The density of states near the Fermi level and change in volume per atom listed here for 8 point defects in crystals that contain zirconium are calculated values (PBEsol, VASP 6.6.1).

```
crystal      crystal structure                      defect  DOS within 0.4 eV of the Fermi level (states/eV per atom)  change in volume (%)
Zr4Ta3VC4N4               P3m1  Bi-doped, cell of 32 atoms                                                        0.5                  2.82
ZrNbO4                   P-4m2   Y-doped, cell of 24 atoms                                                        0.4                  1.84
Zr3HfCN3                   R3m   O-doped, cell of 32 atoms                                                        0.3                  0.08
ZrAlWC                   P-6m2  Ta-doped, cell of 32 atoms                                                        0.5                 -1.08
ZrCuSiP                 P4/nmm  Zn-doped, cell of 32 atoms                                                        0.2                  0.71
Zr2Si                   I4/mcm  Ga-doped, cell of 24 atoms                                                        0.6                  0.57
Zr2Ta3C5                  C2/m                    11.1% Pb                                                        0.3                  2.63
Zr2HfN3                  P-3m1   O-doped, cell of 24 atoms                                                        0.3                  0.10
```

The table shows no clear relation between change in volume per atom and density of states near the Fermi level. Ga-doped Zr2Si has the highest density of states near the Fermi level in the table (0.6 states/eV per atom), and Zn-doped ZrCuSiP has the lowest density of states near the Fermi level (0.2 states/eV per atom).